For 14 crystals that contain oxygen, the band gap and effective hole mass were calculated with r2SCAN+D4 using VASP 6.6.1, and the results are given in the following table. Prior to these calculations, PBEsol had been used to relax the crystal structures. Whether every one of these crystals could be synthesised was not addressed by the calculations. Some were known only as hypothetical structures.

| crystal | band gap (eV) | hole mass (mₑ) |
|---|---|---|
| AlInO3 (R-3c) | 2.8 | 6.05 |
| KCu3O2 (R-3m) | 1.6 | 2.98 |
| AlGaIn2O6 (R3) | 2.9 | 1.89 |
| La2MgO4 (I4/mmm) | 2.9 | 1.77 |
| Cs2IBrO6 (Cm) | 3.5 | 1.13 |
| NaSbSeO (R3m) | 1.6 | 1.11 |
| CsInO2 (P6_3/mmc) | 2.7 | 0.98 |
| NaCu3O2 (R-3m) | 1.5 | 0.81 |
| Mg2ZnCdO4 (P4mm) | 1.2 | 0.68 |
| CaZnCd2O4 (Amm2) | 1.0 | 0.58 |
| LiCu3O2 (R-3m) | 1.5 | 0.55 |
| Cu3AgO2 (R-3m) | 0.9 | 0.54 |
| CuSbSeO (R3m) | 0.5 | 0.47 |
| Cu3AuO2 (R-3m) | 0.6 | 0.39 |

Crystals with a larger band gap tended to have a larger effective hole mass as well. This tendency did not hold for Cs2IBrO6 and AlInO3. Although Cs2IBrO6 had the larger band gap (3.5 eV against 2.8 eV), its effective hole mass of 1.13 mₑ was smaller than the 6.05 mₑ of AlInO3. A mean effective hole mass of 2.97 mₑ was found for the 3 crystals that contain indium, against 1.00 mₑ for the rest.